**Change in volume per atom and distance to the site's neighbours of silicon-doped crystals**

We now look at 11 silicon-doped crystals. Their change in volume per atom and distance to the site's neighbours, as given below, come from r2SCAN calculations carried out in the unnamed code.

```
crystal     crystal structure                      defect  change in volume (%)  mean distance to neighbours (Å)
Cu3AsS4                 I-42m  Si-doped, cell of 32 atoms                  -1.0                             2.15
AlGaInSb3                  Cm  Si-doped, cell of 36 atoms                  -1.5                             2.52
Ga6Sb3As2P                 Cm  Si-doped, cell of 24 atoms                  -2.8                             2.40
Mn2GaCo                 F-43m  Si-doped, cell of 32 atoms                  -0.2                             2.50
Nb2C                CdI2 type  Si-doped, cell of 27 atoms                   3.0                             2.37
AlB2                   P6/mmm  Si-doped, cell of 24 atoms                   0.7                             2.40
Pt                        fcc  Si-doped, cell of 27 atoms                  -0.7                             2.73
KInP2S7                    C2  Si-doped, cell of 33 atoms                   0.5                             2.13
Mo                        bcc  Si-doped, cell of 32 atoms                  -0.7                             2.74
Au                        fcc  Si-doped, cell of 27 atoms                  -0.3                             2.88
V2GaC                P6_3/mmc  Si-doped, cell of 32 atoms                  -0.7                             2.78
```

The change in volume per atom does not follow the distance to the site's neighbours in any clear way across this table. Among these crystals, Si-doped Nb2C has the largest change in volume per atom, at 3.0 %, and Si-doped Ga6Sb3As2P the smallest change in volume per atom, at -2.8 %.